Listed below are the distance to the site's neighbours, change in volume per atom and substitution energy of 13 sulfur-doped crystals, as calculated using LDA and the VASP code.

| crystal | crystal structure | defect | mean distance to neighbours (Å) | change in volume (%) | substitution energy (eV) |
|---|---|---|---|---|---|
| Al2AsP | R3m | S-doped, +1.5% biaxial strain in the (0001) plane, cell of 28 atoms | 2.44 | -1.237 | -0.186 |
| TaNbVN3 | P3m1 | S-doped, cell of 24 atoms | 2.27 | 3.735 | 2.252 |
| Ga3Sb2As | P3m1 | S-doped, +3% biaxial strain in the (0001) plane, cell of 24 atoms | 2.51 | -1.609 | -0.212 |
| ZnGeN2 | R3m | S-doped, cell of 28 atoms | 2.31 | 5.693 | 1.511 |
| Sc2ZrAs2Se2 | Pmmm | S-doped, cell of 28 atoms | 2.58 | -0.736 | -0.529 |
| MgZn4CdO6 | P3m1 | S-doped, cell of 36 atoms | 2.27 | 3.125 | 2.462 |
| TaNbP2 | Imm2 | S-doped, +0.5% biaxial strain in the (010) plane, cell of 36 atoms | 2.51 | -0.274 | -0.519 |
| YSc2AlN4 | Pmmm | S-doped, cell of 32 atoms | 2.40 | 2.843 | 1.207 |
| SiGe | P3m1 | S-doped, cell of 24 atoms | 2.47 | -0.348 | 0.646 |
| GaInSbAs | P3m1 | S-doped, cell of 36 atoms | 2.59 | 0.413 | -0.020 |
| GaInSb2 | R3m | S-doped, cell of 28 atoms | 2.57 | -1.118 | 0.059 |
| Ga2InAsP2 | P3m1 | S-doped, cell of 24 atoms | 2.48 | 1.192 | 0.137 |
| Ga2PN | P-4m2 | S-doped, cell of 32 atoms | 2.42 | 3.742 | -0.738 |

The data indicate an inverse tendency: where the change in volume per atom is larger, the distance to the site's neighbours is mostly smaller. Not all crystals follow this pattern. The change in volume per atom is larger for S-doped GaInSbAs (0.413 %) than for S-doped Al2AsP (-1.237 %), whereas the distance to the site's neighbours of S-doped GaInSbAs (2.59 Å) is larger than that of S-doped Al2AsP (2.44 Å). Of all entries, S-doped ZnGeN2 shows the largest change in volume per atom, 5.693 %, and S-doped Ga3Sb2As the smallest, -1.609 %.